This table holds calculated values of electron affinity and ionisation energy for 8 films that contain indium. The calculations used LDA and were run in CP2K. Before these calculations, all structures were relaxed with a different method, PBEsol.

```
crystal           crystal structure    film  electron affinity (eV)  ionisation energy (eV)
In2Ge2O7(110)                  C2/m  15.7 Å                     6.2                    7.67
Al2In2As3P(010)                  Cm   6.2 Å                     4.9                    5.30
Al3In2Sb5(11-20)                R3m   6.7 Å                     4.9                    4.97
In3SbP2(100)                  I-4m2   6.5 Å                     4.8                    4.87
In3Sb2P(010)                   Imm2  20.1 Å                     4.6                    4.67
GaInP2(100)                  Pmn2_1   4.0 Å                     4.0                    5.87
Y2Sc2InN5(010)                 Immm   9.3 Å                     3.4                    4.06
CsInTe3(010)                 P2_1/c  13.3 Å                     3.3                    4.35
```

The electron affinity spans from 3.3 eV for CsInTe3(010) to 6.2 eV for In2Ge2O7(110). In most pairs of crystals, the one with the larger electron affinity also has the higher ionisation energy. An exception appears between Al3In2Sb5(11-20) (electron affinity 4.9 eV, ionisation energy 4.97 eV) and GaInP2(100) (electron affinity 4.0 eV, ionisation energy 5.87 eV). The electron affinity is larger for Al3In2Sb5(11-20), but its ionisation energy is lower.